# Results on band gap, mean nearest-neighbour distance and effective hole mass for crystals of space group Cm

Below are the band gap, mean nearest-neighbour distance and effective hole mass of 15 crystals of space group Cm. All values come from PBEsol calculations run in the unnamed code.

| crystal | band gap (eV) | mean nearest-neighbour distance (Å) | hole mass (mₑ) |
|---|---|---|---|
| K2Li3TlI3Br3 | 3.3 | 2.979 | 0.90 |
| Cd2TeSe | 0.3 | 2.691 | 0.13 |
| Al5In3Sb8 | 0.7 | 2.689 | 0.11 |
| MgCd3HgSe5 | 0.4 | 2.609 | 0.14 |
| Al5As4P | 1.3 | 2.423 | 0.26 |
| Ga6As5P | 0.6 | 2.419 | 0.09 |
| AlGa2In3P6 | 1.1 | 2.405 | 0.24 |
| AlGaAsP | 1.4 | 2.384 | 0.23 |
| AlGa4SbP4 | 0.6 | 2.382 | 0.29 |
| Al3AsP2 | 1.3 | 2.381 | 0.31 |
| Ca2GeSn3O6 | 1.6 | 2.110 | 2.32 |
| CaGe2Sn3O6 | 1.1 | 2.090 | 1.60 |
| Y3ScGa2N6 | 1.7 | 2.058 | 1.10 |
| YGa3N4 | 1.3 | 1.980 | 1.69 |
| Hf2WMoO10 | 0.6 | 1.882 | 2.02 |

- For effective hole mass, the range runs from 0.09 mₑ for Ga6As5P up to 2.32 mₑ for Ca2GeSn3O6.
- With some exceptions, the crystals whose mean nearest-neighbour distance is larger show a smaller effective hole mass.
- Against this trend, K2Li3TlI3Br3 has a larger mean nearest-neighbour distance than Ga6As5P (2.979 Å and 2.419 Å), but its effective hole mass of 0.90 mₑ is larger than the 0.09 mₑ of Ga6As5P.

From calculations of this kind alone, it cannot be said whether every one of these crystals can be made. Some exist only on paper.